## Computed formation energy, density of states near the Fermi level and volume per atom in crystals of two elements

Calculations with PBE in GPAW give the formation energy, density of states near the Fermi level and volume per atom of the 7 crystals of two elements listed here.

```
crystal	structure	formation energy (eV/atom)	DOS within 0.2 eV of the Fermi level (states/eV per atom)	volume per atom (Å³)
TiC	WC type	-0.2056	0.2	10.82
NiGe	Pmmn	-0.2131	0.3	13.38
Al5Cu	P4/mmm	-0.0598	0.4	15.57
Pt4Ge3	C2/m	-0.2318	0.4	17.61
Re3B	Cmcm	-0.2048	0.6	12.49
RuMo	WC type	0.0641	0.9	14.73
FeGe	zinc blende	0.7854	1.8	20.19
```

Among these crystals, the formation energy is highest for FeGe and lowest for Pt4Ge3, at 0.7854 eV/atom and -0.2318 eV/atom respectively. Crystals with a higher formation energy tend to have a higher density of states near the Fermi level as well. The trend does not hold everywhere. Compared with Pt4Ge3, TiC has a higher formation energy (-0.2056 eV/atom against -0.2318 eV/atom), but its density of states near the Fermi level is lower (0.2 states/eV per atom against 0.4 states/eV per atom).